Calculated formation energy, mean nearest-neighbour distance, Poisson's ratio and minimum optical phonon frequency of crystals that contain nickel

This table covers 15 crystals that contain nickel. For each it gives formation energy, mean nearest-neighbour distance, Poisson's ratio and minimum optical phonon frequency, as calculated with MACE-MPA-0 using MACE 0.3.16.

```
crystal             formation energy (eV/atom)  mean nearest-neighbour distance (Å)  Poisson's ratio  min. optical phonon at Γ (cm⁻¹)
Zr2TiNiSi4 (Pm)                         -0.653                                 2.49           0.3651                               92
Zr2Co3Ni (R-3m)                         -0.341                                 2.58           0.3507                               97
SmGa2FeNi (I-4m2)                       -0.402                                 2.57           0.3543                               60
MnNi5 (Cmmm)                            -0.073                                 2.50           0.2871                              159
Nb2NiIrSi2 (R-3m)                       -0.218                                 2.49           0.3613                               84
Co2NiCu (Cmmm)                           0.103                                 2.47           0.2991                               93
Co3Ni3CuPt (P-4m2)                       0.005                                 2.52           0.2822                              118
FeNi2Pd2Pt (C2)                         -0.047                                 2.65           0.3175                               88
TiNi2PdGe4 (Pm)                         -0.304                                 2.45           0.3688                               81
Mn2CoNi (P4/mmm)                        -0.054                                 2.51           0.2808                              177
Co2NiRh (Pmm2)                           0.038                                 2.52           0.3023                              114
MnFeNiPd (Pmmm)                         -0.042                                 2.63           0.2910                              147
CoNiCuSn (P2_1/m)                       -0.010                                 2.57           0.3465                               86
NiPd3 (C2/c)                             0.033                                 2.66           0.3411                               75
In2Ni3Pd (P-6m2)                        -0.107                                 2.58           0.3159                               11
```

A higher Poisson's ratio goes with a lower minimum optical phonon frequency in most cases here. Zr2TiNiSi4 and In2Ni3Pd go against this. The Poisson's ratio of Zr2TiNiSi4 is higher, 0.3651 against 0.3159. Yet its minimum optical phonon frequency is higher, 92 cm⁻¹ against 11 cm⁻¹.

The 3 crystals that contain manganese have a mean Poisson's ratio of 0.2863. The rest average 0.3337. Compare FeNi2Pd2Pt and In2Ni3Pd. Their Poisson's ratio is almost equal (0.3175 and 0.3159), but their minimum optical phonon frequency is not (88 cm⁻¹ and 11 cm⁻¹). Of these crystals, TiNi2PdGe4 has the highest Poisson's ratio, at 0.3688. Mn2CoNi has the lowest Poisson's ratio, at 0.2808.